The table below gives calculated values of the work function and density of states near the Fermi level for 11 films with (100) faces. All calculations used LDA as implemented in CP2K. The crystal structures used here had previously been relaxed with PBEsol.

| crystal | crystal structure | film | work function (eV) | DOS within 0.2 eV of the Fermi level (states/eV per atom) |
|---|---|---|---|---|
| Ag3Sn(100) | Pmmn | 7.2 Å | 4.781 | 0.30 |
| Al3InAs4(100) | I4/mmm | 13.4 Å | 4.696 | 0.53 |
| Al2Cu(100) | C2/m | 4.0 Å | 4.441 | 0.44 |
| Al6Cu(100) | C2/m | 5.6 Å | 4.361 | 0.51 |
| MgMn2ZnGe2(100) | – | 8 Å, Zn at the surface | 4.296 | 0.66 |
| YVAl6(100) | I4mm | 10.0 Å | 4.227 | 0.54 |
| Ti2Mo2CN3(100) | Imm2 | 5.7 Å | 4.160 | 0.39 |
| TiSi2(100) | Fddd | 6.0 Å | 4.152 | 0.71 |
| TiMoSi2(100) | Imm2 | 9.2 Å | 4.099 | 0.55 |
| YCu2(100) | Imma | 8.5 Å | 3.997 | 0.63 |
| YTiGe(100) | P4/nmm | 8.0 Å | 3.607 | 1.29 |

Across the table, work function and density of states near the Fermi level broadly move in opposite directions. For Al3InAs4(100) and Ti2Mo2CN3(100), the trend does not hold: the work function is 4.696 eV for Al3InAs4(100) and 4.160 eV for Ti2Mo2CN3(100), whereas the density of states near the Fermi level is 0.53 states/eV per atom and 0.39 states/eV per atom, respectively, so the density of states near the Fermi level of Al3InAs4(100) is higher. Nor does the tendency hold for MgMn2ZnGe2(100) and TiMoSi2(100). Here the work function of MgMn2ZnGe2(100), 4.296 eV, is larger than the 4.099 eV of TiMoSi2(100), but the corresponding density of states near the Fermi level values are 0.66 states/eV per atom and 0.55 states/eV per atom, so the density of states near the Fermi level of MgMn2ZnGe2(100) is higher. The 3 crystals that contain yttrium have a mean work function of 3.944 eV, compared with 4.373 eV for the rest. Among the crystals listed, the largest work function is found for Ag3Sn(100), at 4.781 eV, while YTiGe(100) has the smallest, at 3.607 eV.